Comparing volume per atom and maximum zone-centre phonon frequency without LO shift across crystals of two elements

The table gives calculated volume per atom and maximum zone-centre phonon frequency without LO shift for 10 crystals of two elements. The calculations were done in UPET at the PET-OMat-S+D3(BJ) level.

| crystal | volume per atom (Å³) | max. phonon at Γ, no LO shift (cm⁻¹) |
|---|---|---|
| CoSi (P2_13) | 10.495 | 453 |
| SnO2 (P4_2/nmc) | 11.658 | 699 |
| SiO2 (P3_121) | 12.647 | 1129 |
| SiO2 (I-42d) | 14.668 | 1081 |
| SiS2 (CdI2 type) | 17.953 | 574 |
| NiCl2 (R-3m) | 19.369 | 262 |
| GaS (P6_3/mmc) | 21.463 | 357 |
| SiSe2 (P3_121) | 24.526 | 432 |
| ZnTe (zinc blende) | 28.206 | 179 |
| GaSb (zinc blende) | 28.792 | 222 |

SiO2 (P3_121) comes out with the highest maximum zone-centre phonon frequency without LO shift in the table, 1129 cm⁻¹, while ZnTe has the lowest, 179 cm⁻¹. Crystals with a larger volume per atom mostly have a lower maximum zone-centre phonon frequency without LO shift. SiO2 (I-42d) and CoSi depart from this pattern. The volume per atom is larger for SiO2 (I-42d) (14.668 Å³) than for CoSi (10.495 Å³), yet the maximum zone-centre phonon frequency without LO shift of SiO2 (I-42d), at 1081 cm⁻¹, is higher than the 453 cm⁻¹ found for CoSi. For the 3 crystals in the table that contain oxygen, the mean maximum zone-centre phonon frequency without LO shift comes to 970 cm⁻¹. For all the others it is 354 cm⁻¹.